The table summarizes the Poisson's ratio, Young's modulus and mean nearest-neighbour distance computed for 10 crystals of space group F-43m, using the PET-OMAD-S method as implemented in UPET.

| crystal | Poisson's ratio | Young's modulus (GPa) | mean nearest-neighbour distance (Å) |
|---|---|---|---|
| Be5Pd | 0.176 | 283 | 2.225 |
| TaNbRuW | 0.318 | 264 | 2.742 |
| GaAgPtRu | 0.390 | 131 | 2.668 |
| TiTaAlW | 0.383 | 117 | 2.749 |
| ScZnAlPd | 0.356 | 97 | 2.731 |
| Li2InRh | 0.354 | 69 | 2.696 |
| TiSiO4 | 0.399 | 68 | 1.655 |
| Li2InPt | 0.377 | 58 | 2.726 |
| HfTeS | 0.312 | 42 | 2.644 |
| Li2CdAg | 0.384 | 33 | 2.802 |

The Young's moduli are not ordered in any evident manner by the mean nearest-neighbour distances. Although the mean nearest-neighbour distances of TaNbRuW and ScZnAlPd are almost equal, at 2.742 Å and 2.731 Å, their Young's moduli differ markedly, at 264 GPa and 97 GPa. The largest mean nearest-neighbour distance is found for Li2CdAg (2.802 Å), the smallest for TiSiO4 (1.655 Å).